**Table of maximum shift of a host atom and density of states near the Fermi level for point defects in crystals that contain calcium**

For each of 9 point defects in crystals that contain calcium, the table records the maximum shift of a host atom and density of states near the Fermi level as calculated with r2SCAN in VASP.

| crystal | crystal structure | defect | max. shift of a host atom (Å) | DOS within 0.4 eV of the Fermi level (states/eV per atom) |
|---|---|---|---|---|
| Ba3Ca | P6_3/mmc | C interstitial, cell of 25 atoms | 0.533 | 1.552 |
| CaLi2ZrAs4 | P4mm | As-on-Li antisite, cell of 32 atoms | 0.148 | 0.226 |
| CaRh2B2 | Fddd | Ca vacancy, cell of 29 atoms | 0.073 | 0.205 |
| CaAl2 | cubic Laves | C interstitial, cell of 25 atoms | 0.352 | 0.391 |
| CaSi2 | R-3m | Si vacancy (site 1 of 2), cell of 23 atoms | 0.399 | 0.194 |
| CaCd3 | Cu3Au type | Cd interstitial, cell of 33 atoms | 0.774 | 0.474 |
| SrCa | P4/mmm | Sr vacancy, cell of 31 atoms | 0.197 | 1.194 |
| CaMg2 | P6_3/mmc | Mg vacancy (6-fold site), cell of 35 atoms | 0.040 | 0.614 |
| Ca3LaSi8 | P-4m2 | Si vacancy (site 1 of 4), cell of 23 atoms | 0.110 | 0.283 |

No consistent connection between the maximum shift of a host atom and the density of states near the Fermi level can be seen among these crystals. In this table the highest density of states near the Fermi level belongs to the C interstitial in Ba3Ca (1.552 states/eV per atom) and the lowest to the Si vacancy in CaSi2 (0.194 states/eV per atom).